**Computed values for crystals with the fluorite structure: density of states near the Fermi level and Fermi velocity**

Calculated density of states near the Fermi level and Fermi velocity are given for 10 crystals with the fluorite structure. The calculations were done with WC in FLEUR MaX-R8.1. Before these calculations, the structures had been relaxed with r2SCAN. The mean atomic mass is not a result of the calculations. It follows from the formula.

<table>
<tr><th>crystal</th><th>DOS within 0.2 eV of the Fermi level (states/eV per atom)</th><th>mean atomic mass (u)</th><th>mean Fermi velocity (×10⁵ m/s)</th></tr>
<tr><td>YH2</td><td>0.23</td><td>30.31</td><td>6.21</td></tr>
<tr><td>ScH2</td><td>0.24</td><td>15.66</td><td>5.50</td></tr>
<tr><td>PdSi2</td><td>0.32</td><td>54.20</td><td>7.77</td></tr>
<tr><td>LaH2</td><td>0.33</td><td>46.98</td><td>4.95</td></tr>
<tr><td>CoSi2</td><td>0.34</td><td>38.37</td><td>7.49</td></tr>
<tr><td>RhSn2</td><td>0.40</td><td>113.44</td><td>8.29</td></tr>
<tr><td>PdSn2</td><td>0.40</td><td>114.61</td><td>9.50</td></tr>
<tr><td>CoGe2</td><td>0.45</td><td>68.06</td><td>6.09</td></tr>
<tr><td>TiH2</td><td>0.58</td><td>16.63</td><td>1.92</td></tr>
<tr><td>FeSi2</td><td>0.86</td><td>37.34</td><td>4.20</td></tr>
</table>

The Fermi velocity and the mean atomic mass tend to rise together. A higher Fermi velocity is mostly found with a higher mean atomic mass. YH2 is an exception. Its Fermi velocity is higher than that of LaH2 (6.21 ×10⁵ m/s against 4.95 ×10⁵ m/s). Yet its mean atomic mass, 30.31 u, is lower than that of LaH2, 46.98 u. ScH2 and FeSi2 form a further exception. Fermi velocity: 5.50 ×10⁵ m/s for ScH2, 4.20 ×10⁵ m/s for FeSi2. So the higher Fermi velocity belongs to ScH2. Mean atomic mass: 15.66 u for ScH2, 37.34 u for FeSi2. Against the tendency, the mean atomic mass of ScH2 is lower. At the top of the range in Fermi velocity stands PdSn2, with 9.50 ×10⁵ m/s. At the bottom stands TiH2, with 1.92 ×10⁵ m/s.